Density of states near the Fermi level, change in volume per atom and distance to the site's neighbours of point defects in crystals that contain carbon

The table lists density of states near the Fermi level, change in volume per atom and distance to the site's neighbours for 9 point defects in crystals that contain carbon, calculated with r2SCAN in the unnamed code.

```
crystal	crystal structure	defect	DOS within 0.4 eV of the Fermi level (states/eV per atom)	change in volume (%)	mean distance to neighbours (Å)
Nb2AlC	P6_3/mmc	12.5% Sn	0.4	1.110	3.015
Zr2CN	Pmmm	O-doped, +3% biaxial strain in the (100) plane, cell of 32 atoms	0.3	-0.037	2.424
Hf2Ta3Nb3C8	Cm	12.5% O	0.3	0.011	2.356
TaC	rock salt	Na-doped, cell of 54 atoms	0.3	0.252	2.302
Zr2Ta5C7	C2/m	Hf-doped, cell of 28 atoms	0.3	0.803	2.297
Ti3SiC2	P6_3/mmc	N-doped, cell of 48 atoms	0.3	-0.411	2.126
Nb2AlMo2C3	P6_3/mmc	25% W	0.4	-0.029	2.086
Si4GeC3	P-43m	P-doped, cell of 64 atoms	0.1	-0.263	1.969
MoSi3C4	Cm	P-doped, cell of 32 atoms	0.2	-0.431	1.862
```

Distance to the site's neighbours ranges from 1.862 Å for P-doped MoSi3C4 to 3.015 Å for Nb2AlC with 12.5% Sn. Crystals with a larger distance to the site's neighbours mostly have a larger change in volume per atom as well. An exception: O-doped Zr2CN has a larger distance to the site's neighbours than Hf-doped Zr2Ta5C7 (2.424 Å against 2.297 Å), while its change in volume per atom is smaller (−0.037 % against 0.803 %). Among the 3 crystals that contain silicon, the mean distance to the site's neighbours is 1.986 Å. Among the others it is 2.413 Å.